Ran 12 crystals of three elements in the unnamed plane-wave code with HISS. The table lists the resulting minimum direct gaps. Relaxation was done separately, with r2SCAN. Mean atomic mass is not a calculated result. It follows from the formula.

| crystal | mean atomic mass (u) | minimum direct gap (eV) |
|---|---|---|
| Cd4Te3Se (P-4m2) | 113.9 | 1.74 |
| GaInF6 (R-3) | 37.3 | 8.35 |
| LiGaSe2 (I-42d) | 58.7 | 3.60 |
| ZnHgSe2 (Pmn2_1) | 106.0 | 1.21 |
| ZnCdO2 (P3m1) | 52.4 | 1.61 |
| In6AsN5 (P31m) | 69.5 | 0.91 |
| ZrIn2F6 (C2/m) | 48.3 | 4.05 |
| Nb6PbO16 (Amm2) | 44.4 | 4.02 |
| HfSnO4 (P2_1/c) | 60.2 | 5.41 |
| In7As6P (R3m) | 91.7 | 0.79 |
| ZrSnO4 (P2_1/c) | 45.7 | 5.37 |
| Al3InSb4 (Amm2) | 85.4 | 1.70 |

Minimum direct gap and mean atomic mass tend to move in opposite directions here. There are exceptions. Cd4Te3Se and In6AsN5 go against this. Minimum direct gap: 1.74 eV for Cd4Te3Se, 0.91 eV for In6AsN5. Mean atomic mass: 113.9 u for Cd4Te3Se, 69.5 u for In6AsN5. So Cd4Te3Se has the larger minimum direct gap but the higher mean atomic mass. Same for HfSnO4 and Nb6PbO16. HfSnO4 has the larger minimum direct gap, 5.41 eV against 4.02 eV. Its mean atomic mass of 60.2 u is still higher than the 44.4 u of Nb6PbO16.